The table below lists the band gap, ionisation energy and electron affinity of 13 films with (11-20) faces, calculated with LDA in CP2K 2026.2.

```json
[
  {"crystal": "Si2Ge(11-20)", "crystal structure": "P3m1", "film": "3.9 Å, H-capped", "band gap (eV)": 2.16, "ionisation energy (eV)": 4.92, "electron affinity (eV)": 2.8},
  {"crystal": "Al5Ga3B2N10(11-20)", "crystal structure": "–", "film": "8 Å, B at the surface", "band gap (eV)": 2.16, "ionisation energy (eV)": 5.45, "electron affinity (eV)": 3.3},
  {"crystal": "CsICl2(11-20)", "crystal structure": "R-3m", "film": "12.0 Å", "band gap (eV)": 1.93, "ionisation energy (eV)": 5.93, "electron affinity (eV)": 4.0},
  {"crystal": "Zn7Al7As2P5S7(11-20)", "crystal structure": "–", "film": "13 Å, As at the surface", "band gap (eV)": 1.71, "ionisation energy (eV)": 5.84, "electron affinity (eV)": 4.1},
  {"crystal": "Zn7Al7P5S7N2(11-20)", "crystal structure": "–", "film": "13 Å, N at the surface", "band gap (eV)": 1.64, "ionisation energy (eV)": 5.46, "electron affinity (eV)": 3.8},
  {"crystal": "YAgSe2(11-20)", "crystal structure": "P3m1", "film": "4.1 Å", "band gap (eV)": 1.63, "ionisation energy (eV)": 5.56, "electron affinity (eV)": 3.9},
  {"crystal": "Al2PN(11-20)", "crystal structure": "P3m1", "film": "7.0 Å", "band gap (eV)": 1.57, "ionisation energy (eV)": 5.40, "electron affinity (eV)": 3.8},
  {"crystal": "ZnHgSe2(11-20)", "crystal structure": "R3m", "film": "6.2 Å", "band gap (eV)": 1.20, "ionisation energy (eV)": 5.56, "electron affinity (eV)": 4.4},
  {"crystal": "Ge3Sn(11-20)", "crystal structure": "R3m", "film": "6.3 Å, H-capped", "band gap (eV)": 1.18, "ionisation energy (eV)": 4.36, "electron affinity (eV)": 3.2},
  {"crystal": "SiGePbC(11-20)", "crystal structure": "P3m1", "film": "3.8 Å", "band gap (eV)": 0.76, "ionisation energy (eV)": 4.88, "electron affinity (eV)": 4.1},
  {"crystal": "CdGeTe2(11-20)", "crystal structure": "–", "film": "8 Å, Cd at the surface", "band gap (eV)": 0.59, "ionisation energy (eV)": 5.14, "electron affinity (eV)": 4.6},
  {"crystal": "AlBSb2(11-20)", "crystal structure": "R3m", "film": "8.1 Å", "band gap (eV)": 0.42, "ionisation energy (eV)": 4.93, "electron affinity (eV)": 4.5},
  {"crystal": "SiGe2Pb(11-20)", "crystal structure": "P3m1", "film": "8.3 Å", "band gap (eV)": 0.33, "ionisation energy (eV)": 4.77, "electron affinity (eV)": 4.4}
]
```

As a rule, though with some exceptions, the crystals with the larger band gaps have the smaller electron affinities. For CsICl2(11-20) (band gap 1.93 eV, electron affinity 4.0 eV) and Ge3Sn(11-20) (band gap 1.18 eV, electron affinity 3.2 eV), the tendency fails: the larger band gap belongs to CsICl2(11-20), yet its electron affinity is larger.

A further case of this kind is Zn7Al7As2P5S7(11-20) compared with Al2PN(11-20). Although Zn7Al7As2P5S7(11-20) has the larger band gap of the two, at 1.71 eV against 1.57 eV, its electron affinity is larger, at 4.1 eV against 3.8 eV. With band gaps of 1.20 eV and 1.18 eV, ZnHgSe2(11-20) and Ge3Sn(11-20) are almost alike in this respect, yet their electron affinities of 4.4 eV and 3.2 eV are clearly apart.